Calculated formation energy, band gap and effective electron mass of crystals of space group C2/m that contain oxygen

The table lists the formation energy, band gap and effective electron mass of 12 crystals of space group C2/m that contain oxygen, calculated with LDA in CP2K.

| crystal | formation energy (eV/atom) | band gap (eV) | electron mass (mₑ) |
|---|---|---|---|
| GaInCu2O4 | -1.389 | 0.45 | 0.45 |
| MgP2O6 | -2.408 | 4.92 | 0.48 |
| V2Zn2O7 | -2.258 | 1.80 | 1.29 |
| Na3InCo2O6 | -1.622 | 0.86 | 1.86 |
| Pb2OF2 | -1.916 | 2.63 | 0.71 |
| ScGaO3 | -2.957 | 3.99 | 1.08 |
| La2AlGaO6 | -3.315 | 3.76 | 0.54 |
| MgSb2O6 | -1.611 | 0.99 | 0.24 |
| Zn2Al2GaInO8 | -2.384 | 2.56 | 0.28 |
| MgAs2O6 | -1.558 | 2.35 | 0.42 |
| AlGa2Cu3O6 | -1.798 | 1.30 | 0.53 |
| ScIn2Cu3O6 | -1.714 | 1.09 | 0.62 |

- Where the band gap was larger, the formation energy was usually lower.
- MgAs2O6 (band gap 2.35 eV, formation energy -1.558 eV/atom) and ScIn2Cu3O6 (band gap 1.09 eV, formation energy -1.714 eV/atom) did not fit: the crystal with the larger band gap had the higher formation energy.
- A further departure was recorded for MgP2O6 relative to La2AlGaO6. Its band gap was larger (4.92 eV against 3.76 eV), and its formation energy was nevertheless higher (-2.408 eV/atom against -3.315 eV/atom).
- GaInCu2O4 had the highest formation energy, at -1.389 eV/atom, and La2AlGaO6 the lowest, at -3.315 eV/atom.
- The mean formation energy was -1.634 eV/atom for the 3 crystals that contain copper and -2.225 eV/atom for all other entries.